### Table of band gap and effective electron mass: crystals that contain lanthanum

I computed the band gap and effective electron mass for 15 crystals that contain lanthanum with LDA, using CP2K, and collect the results in the following table. I did not relax the structures again, as this had been done beforehand with PBEsol. I did not calculate the mean atomic mass. It is fixed by the chemical formula alone.

```
crystal,structure,mean atomic mass (u),band gap (eV),electron mass (mₑ)
LaYSc2O6,Pmn2_1,41,4.3,1.889
LaP3O8,Cm,30,4.3,1.465
LaSb5O12,R-3m,52,3.0,1.184
La2Zr2O7,Fd-3m,52,3.8,0.875
LaScO3,R32,46,3.7,0.841
NaLaTiSnO6,P4/mmm,42,1.8,0.643
La2ScInO6,P2_1/c,53,3.6,0.570
KLaZr2O6,P4/mmm,46,2.8,0.499
La3AlO6,R32,54,3.5,0.498
La2MgO4,I4/mmm,52,2.3,0.468
LaYGa2O6,P4/mmm,46,2.9,0.456
LaYAl2O6,P4/mmm,38,3.0,0.431
LaSc5GaN7,Cm,38,0.3,0.281
NaLaZn2Cd2P4,Pm,64,0.6,0.224
NaLaSn2O6,P4/mmm,50,1.3,0.197
```

In most cases, the crystal with the larger effective electron mass also has the larger band gap. I note an exception in NaLaTiSnO6 and LaYAl2O6: NaLaTiSnO6 has the larger effective electron mass (0.643 mₑ, against 0.431 mₑ for LaYAl2O6), while its band gap of 1.8 eV is smaller than the 3.0 eV of LaYAl2O6. The 3 crystals that contain sodium have a mean band gap of 1.2 eV. For the others the mean is 3.1 eV.